**Crystals that contain boron: bulk modulus, mean nearest-neighbour distance and elastic constant C44**

Below are bulk modulus, mean nearest-neighbour distance and elastic constant C44 of 17 crystals that contain boron. None of the values is measured. They were computed in MACE 0.3.16 with MACE-MPA-0. The mean atomic mass column needs no calculation. The formula alone fixes it.

| crystal | structure | bulk modulus (GPa) | mean nearest-neighbour distance (Å) | mean atomic mass (u) | C44 (GPa) |
|---|---|---|---|---|---|
| BN | rock salt | 323.46 | 1.7444 | 12.4 | 622.56 |
| TaB2 | P6/mmm | 240.47 | 2.0085 | 67.5 | 287.42 |
| Nb2MnB2 | P4/mbm | 282.52 | 2.1627 | 52.5 | 214.53 |
| HfCoB | P-62m | 210.48 | 2.3236 | 82.7 | 133.12 |
| HfRuB | P-62m | 216.01 | 2.4221 | 96.8 | 121.53 |
| BAs | zinc blende | 173.06 | 2.0811 | 42.9 | 101.34 |
| BP | wurtzite | 145.59 | 1.9698 | 20.9 | 81.37 |
| Ta2B | CdI2 type | 275.66 | 2.2591 | 124.2 | 69.23 |
| Co10B4TeC | I422 | 237.76 | 2.0388 | 48.3 | 63.22 |
| Ti2InB | P6_3/mmc | 125.93 | 2.4015 | 55.3 | 61.46 |
| LiBS2 | I-42d | 79.73 | 2.0655 | 20.5 | 54.14 |
| LaSnB12 | P4/mmm | 181.94 | 1.8786 | 27.7 | 49.02 |
| GaBP2 | R3m | 95.38 | 2.0772 | 35.6 | 44.41 |
| GaB2As2P | P3m1 | 99.04 | 2.0741 | 45.4 | 42.20 |
| Al4B4As3P5 | P3m1 | 96.29 | 2.1695 | 33.2 | 36.08 |
| Ga3B2SbAs3N3 | P31m | 71.44 | 1.9308 | 51.6 | 23.09 |
| ZrFeBC | P4mm | 193.68 | 1.8716 | 42.5 | 14.67 |

The elastic constant C44 and the bulk modulus tend to rise together. Crystals with a higher elastic constant C44 mostly have a higher bulk modulus. Compare LiBS2 with ZrFeBC. The elastic constant C44 of LiBS2 is higher, at 54.14 GPa against 14.67 GPa. The bulk modulus of LiBS2 is lower, at 79.73 GPa against 193.68 GPa. This breaks the trend. For elastic constant C44, BN leads with 622.56 GPa. ZrFeBC comes last with 14.67 GPa.